**Crystals that contain tantalum, densities**

Here are 16 crystals that contain tantalum. Their densities were calculated with rev-vdW-DF2 in VASP 6.6.1. The mean atomic mass column is taken from the formula, not calculated.

| crystal | mean atomic mass (u) | density (g/cm³) |
|---|---|---|
| TaReSn2S8 (P2/m) | 71.75 | 5.493 |
| TaSi4Ge2C3 (P3m1) | 47.46 | 5.641 |
| Ta2PdS6 (C2/m) | 73.41 | 6.316 |
| TaCrAs2Cl2 (P-6m2) | 75.61 | 6.670 |
| TiTa2Sn2Se10 (P3m1) | 95.79 | 6.750 |
| TaW3S8 (Pmm2) | 82.41 | 7.504 |
| Hf2TiTa2Se10 (P3m1) | 103.76 | 7.533 |
| HfTi2TaSi4 (Pmmm) | 70.94 | 7.564 |
| TaMoSe4 (Pm) | 98.80 | 7.804 |
| TaWMo2Se8 (P-6m2) | 99.04 | 7.866 |
| TaMo3Te7Se (P3m1) | 120.08 | 7.965 |
| Ta4WN4Cl4 (P3m1) | 85.04 | 8.165 |
| TaW3Se8 (Imm2) | 113.69 | 9.036 |
| Ta2Al3Pt (P6_3/mmc) | 106.32 | 11.416 |
| Ta2NbN3 (R32) | 82.80 | 12.628 |
| TaCuRhRu (P4mm) | 112.12 | 13.051 |

A higher density usually goes with a higher mean atomic mass. One exception is Ta2NbN3. Its density is higher than that of Hf2TiTa2Se10 (12.628 g/cm³ vs 7.533 g/cm³), but its mean atomic mass is lower (82.80 u vs 103.76 u). Although the atoms of Hf2TiTa2Se10 are heavier, each takes up 22.873 Å³ compared with 10.889 Å³ in Ta2NbN3. Density is mean atomic mass divided by volume per atom, so Hf2TiTa2Se10 ends up the less dense of the two. The 3 crystals that contain sulfur have a mean density of 6.438 g/cm³, the others 8.622 g/cm³.